For 6 hafnium vacancies, the table gives the defect formation energy, maximum shift of a host atom, outward shift of the neighbours and density of states near the Fermi level. The values come from calculations with r2SCAN, carried out in the unnamed plane-wave code.

\begin{tabular}{lrrrrrr}
\hline
crystal & crystal structure & defect & defect formation energy (eV) & max. shift of a host atom (Å) & mean outward shift of neighbours (Å) & DOS within 0.4 eV of the Fermi level (states/eV per atom) \\
\hline
Hf2Ti2C3N & R-3m & Hf vacancy, cell of 31 atoms & 8.5 & 0.085 & 0.1 & 0.24 \\
HfMo2 & cubic Laves & Hf vacancy, cell of 23 atoms & 5.9 & 0.008 & 0.0 & 0.75 \\
ZrHfN2 & P-6m2 & Hf vacancy, cell of 47 atoms & 3.9 & 0.105 & 0.1 & 0.25 \\
ZrHfV4 & F-43m & Hf vacancy, cell of 23 atoms & 2.9 & 0.210 & 0.1 & 1.36 \\
Hf3TiN4 & C2/m & Hf vacancy (site 3 of 4), cell of 47 atoms & 2.1 & 0.146 & 0.1 & 0.31 \\
HfN & NiAs type & Hf vacancy, cell of 35 atoms & -0.4 & 0.107 & 0.1 & 0.23 \\
\hline
\end{tabular}

Where the defect formation energy is higher, the maximum shift of a host atom is usually smaller. The Hf vacancy in ZrHfV4 and the Hf vacancy in HfN form an exception. The defect formation energy of the Hf vacancy in ZrHfV4 (2.9 eV) is higher than that of the Hf vacancy in HfN (-0.4 eV). Even so, the maximum shift of a host atom of the Hf vacancy in ZrHfV4 (0.210 Å) is larger than that of the Hf vacancy in HfN (0.107 Å). Of all crystals in the table, the Hf vacancy in Hf2Ti2C3N has the highest defect formation energy, at 8.5 eV. The lowest defect formation energy belongs to the Hf vacancy in HfN, at -0.4 eV.

Only neutral defects are treated. The pure elements serve as the source and sink for the atoms exchanged.